### Crystals of space group R3m that contain phosphorus compared by density of states near the Fermi level and Fermi velocity

Using GPAW and PBE, the density of states near the Fermi level and Fermi velocity were calculated for 6 crystals of space group R3m that contain phosphorus, as listed in the table below. Each crystal structure had first been relaxed with PBEsol, and these calculations build on that. The mean atomic mass needs no calculation, since the formula alone fixes it. Calculations of this kind do not show whether all of these crystals can actually be made, and some of them exist only on paper.

| crystal | DOS within 0.2 eV of the Fermi level (states/eV per atom) | mean Fermi velocity (×10⁵ m/s) | mean atomic mass (u) |
|---|---|---|---|
| CdRuP2 | 0.8 | 3.667 | 69 |
| NiAgPBr | 0.6 | 2.706 | 69 |
| BaZrPCl | 0.4 | 2.896 | 74 |
| GaSbAsP | 0.2 | 4.090 | 74 |
| Hg2PCl | 0.2 | 3.751 | 117 |
| In2BiP | 0.2 | 3.773 | 117 |

A higher density of states near the Fermi level tends to come with a lower mean atomic mass in this table.